Values of electron affinity and minimum direct gap in films with (100) faces that contain oxygen

The table lists the electron affinity and minimum direct gap of 9 films with (100) faces that contain oxygen, calculated with LDA in GPAW 26.7.0. The structures used here come from an earlier relaxation with PBE.

| crystal | crystal structure | film | electron affinity (eV) | minimum direct gap (eV) |
|---|---|---|---|---|
| HfO2(100) | P4_2/nmc | 10.8 Å | 2.483 | 3.755 |
| CO2(100) | P4_12_12 | 8.2 Å | 4.277 | 4.974 |
| ZnO(100) | P4_2/mnm | 11.2 Å | 5.207 | 0.968 |
| SiGeO4(100) | P-42_1m | 4.4 Å | 4.286 | 3.708 |
| TiO2(100) | P4_2/mnm | 11.6 Å | 5.959 | 1.981 |
| SnO2(100) | – | 7 Å, O at the surface | 6.842 | 1.542 |
| VAlO4(100) | I-4m2 | 7.4 Å | 7.038 | 1.402 |
| SiO2(100) | P4_12_12 | 10.2 Å | 5.150 | 2.219 |
| ZrHfO4(100) | Pmmn | 7.2 Å | 2.819 | 3.552 |

- Minimum direct gap and electron affinity mostly move in opposite directions in this set.
- SnO2(100) and ZnO(100) do not follow this: SnO2(100) has the larger minimum direct gap (1.542 eV against 0.968 eV), but its electron affinity is larger (6.842 eV against 5.207 eV).
- The largest minimum direct gap belongs to CO2(100) and the smallest minimum direct gap to ZnO(100).